Here we list density, Poisson's ratio, lattice parameter a and shear modulus for 18 crystals of the CsCl type. The calculations used EAM and were run in LAMMPS.

```
crystal	density (g/cm³)	Poisson's ratio	a (Å)	shear modulus (GPa)
AgPb	11.30	0.4251	3.591	11
TiAu	11.25	0.4303	3.306	19
TiPt	12.10	0.4228	3.218	28
TiPd	7.64	0.4074	3.225	30
TiCu	6.30	0.3606	3.086	35
FePd	10.25	0.3843	2.974	43
TiNi	6.25	0.3509	3.047	43
ZrTa	11.16	0.3379	3.434	54
AlNi	6.26	0.3164	2.832	68
FeCo	8.38	0.3377	2.833	68
AgMo	10.30	0.3392	3.203	79
TiMo	7.29	0.2927	3.199	86
TaMo	13.75	0.3242	3.222	87
CoW	14.65	0.3406	3.019	93
TaW	18.06	0.3140	3.225	103
AlCo	6.52	0.2230	2.797	107
FeW	14.72	0.3235	3.001	111
WMo	14.61	0.2987	3.168	137
```

The table shows a trend. Where the Poisson's ratio is higher, the shear modulus is mostly lower. The trend does not hold for CoW and AlNi. Poisson's ratio: 0.3406 for CoW, 0.3164 for AlNi. Shear modulus: 93 GPa for CoW, 68 GPa for AlNi. So CoW has the higher Poisson's ratio, but its shear modulus is higher. The shear modulus is highest for WMo and lowest for AgPb. The values are 137 GPa and 11 GPa. Mean shear modulus: 111 GPa for the 4 crystals that contain tungsten, 54 GPa for the others.